**Calculated volume per atom, formation energy and density of crystals of three elements**

So far, 12 crystals of three elements have been calculated with SevenNet-0 in SevenNet, and their volume per atom, formation energy and density are listed in the table. Mean atomic masses were taken from the formulas, not from the calculations.

| crystal | structure | mean atomic mass (u) | volume per atom (Å³) | formation energy (eV/atom) | density (g/cm³) |
|---|---|---|---|---|---|
| Al2GaAs3 | P3m1 | 58.1 | 23.591 | -0.4514 | 4.1 |
| Fe5Ni4Pt | P4/mmm | 70.9 | 11.897 | -0.0309 | 9.9 |
| MgTiB4 | Pmmm | 19.2 | 8.900 | -0.6205 | 3.6 |
| ZrHf3Se8 | Pmm2 | 104.9 | 23.567 | -1.1514 | 7.4 |
| Mg5Te3Se2 | Cm | 66.2 | 31.159 | -1.0278 | 3.5 |
| GaInSb2 | P-4m2 | 107.0 | 33.285 | -0.1228 | 5.3 |
| Cu2SiO4 | I4_1/amd | 31.3 | 11.084 | -1.4368 | 4.7 |
| Fe3Ni2Pt | Pmma | 80.0 | 12.078 | -0.0647 | 11.0 |
| NdAuPb | P-3m1 | 182.8 | 28.391 | -0.5191 | 10.7 |
| Rb3CeF6 | Fm-3m | 51.1 | 24.447 | -3.1839 | 3.5 |
| Mg3CdS4 | Amm2 | 39.2 | 24.899 | -1.1904 | 2.6 |
| Gd3InC | Pm-3m | 119.7 | 24.739 | -0.5191 | 8.0 |

For formation energy, the range runs from -3.1839 eV/atom for Rb3CeF6 up to -0.0309 eV/atom for Fe5Ni4Pt. As a rule, a higher density goes along with a higher formation energy in this table. The trend does not hold for ZrHf3Se8 and Al2GaAs3. Although ZrHf3Se8 has the higher density (7.4 g/cm³ against 4.1 g/cm³), its formation energy is lower: -1.1514 eV/atom against -0.4514 eV/atom. Cu2SiO4 and Mg5Te3Se2 also go against the tendency. Although the density of Cu2SiO4 is higher (4.7 g/cm³ against 3.5 g/cm³), its formation energy of -1.4368 eV/atom is lower than the -1.0278 eV/atom found for Mg5Te3Se2.